The table lists maximum zone-centre phonon frequency without LO shift and elastic constant C11 for 13 crystals that contain mercury. All values were calculated with r2SCAN in VASP.

| crystal | max. phonon at Γ, no LO shift (cm⁻¹) | C11 (GPa) |
|---|---|---|
| YHg (CsCl type) | 98.0 | 101.7 |
| Hg3PbTe4 (P-43m) | 117.7 | 41.7 |
| TaHg3 (Cu3Au type) | 129.7 | 165.2 |
| HgTe (wurtzite) | 133.7 | 58.5 |
| HgCdTe2 (P-4m2) | 142.9 | 63.4 |
| Hg4Te3Se (P-4m2) | 146.7 | 65.0 |
| CdHg2Te2Se (P3m1) | 163.7 | 64.9 |
| HgCdSe2 (R3m) | 180.4 | 75.5 |
| Hg6TeS5 (P31m) | 271.9 | 72.8 |
| HgS (P6_3mc) | 283.1 | 78.5 |
| HgS (P3_221) | 344.5 | 29.3 |
| Cu2HgSiTe4 (I-42m) | 350.6 | 74.1 |
| MgHgO2 (R-3m) | 679.3 | 156.6 |

At 679.3 cm⁻¹, MgHgO2 has the highest maximum zone-centre phonon frequency without LO shift in the table. At the other end stands YHg, with 98.0 cm⁻¹. Across this table, knowing the maximum zone-centre phonon frequency without LO shift of a crystal says little about its elastic constant C11.